### Net spin moments per atom across crystals of space group P4/mmm

Computed with PBEsol (FLEUR MaX-R8.1): net spin moments per atom for 8 crystals of space group P4/mmm. All structures had been relaxed with PBE before these runs. Only the mean atomic mass is not a calculated value. It follows from the formula.

```
crystal     mean atomic mass (u)  net moment per atom (μB)
Fe2Co3Ni5                     58                       1.4
MnAl2Cu                       43                       0.5
CaFeO2                        32                       0.8
Ni2CuIr                       93                       0.3
AlFe2Co3                      53                       1.6
TiMn2Co4Sb                    64                       1.4
MnFe5Co4                      57                       2.1
Fe2Ni5Pt3                     99                       0.9
```

MnFe5Co4 has the largest net spin moment per atom (2.1 μB), Ni2CuIr the smallest (0.3 μB). There is no clear relation between the mean atomic mass and the net spin moment per atom in this table. The net spin moment per atom averages 1.6 μB over the 4 crystals that contain cobalt and 0.6 μB over the rest.